### Comparison of crystals that contain tantalum by density, volume per atom and formation energy

Listed are 6 crystals that contain tantalum together with their density, volume per atom and formation energy. The numbers come from calculations with PBE+D3(BJ)-ATM+SOC, run in the unnamed code. The mean atomic mass in the table is taken from the formula, not from the calculations.

| crystal | structure | density (g/cm³) | volume per atom (Å³) | mean atomic mass (u) | formation energy (eV/atom) |
|---|---|---|---|---|---|
| ZrHfTaN3 | P3m1 | 12.044 | 11.3 | 82.11 | -1.5389 |
| ScTa | P-3m1 | 9.380 | 20.0 | 112.95 | 0.1977 |
| TiTa | P-3m1 | 10.883 | 17.5 | 114.41 | 0.1469 |
| TaV | P-3m1 | 12.095 | 15.9 | 115.95 | 0.3553 |
| ZrTa | P-3m1 | 11.297 | 20.0 | 136.09 | 0.2382 |
| HfTa | P-3m1 | 15.033 | 19.9 | 179.72 | 0.2437 |

At 0.3553 eV/atom, TaV tops the table in formation energy, while ZrHfTaN3 sits at the bottom with -1.5389 eV/atom. The formation energy mostly follows the mean atomic mass. Crystals whose mean atomic mass is higher generally show a higher formation energy. Compare TiTa with ScTa. The mean atomic mass is 114.41 u for TiTa and 112.95 u for ScTa, so TiTa has the higher mean atomic mass. Even so, its formation energy is lower: 0.1469 eV/atom against 0.1977 eV/atom. Consider TiTa 0.1469 eV/atom, ZrTa 0.2382 eV/atom, HfTa 0.2437 eV/atom. Only one element differs between neighbours, moving down a group, and the formation energy grows at each step.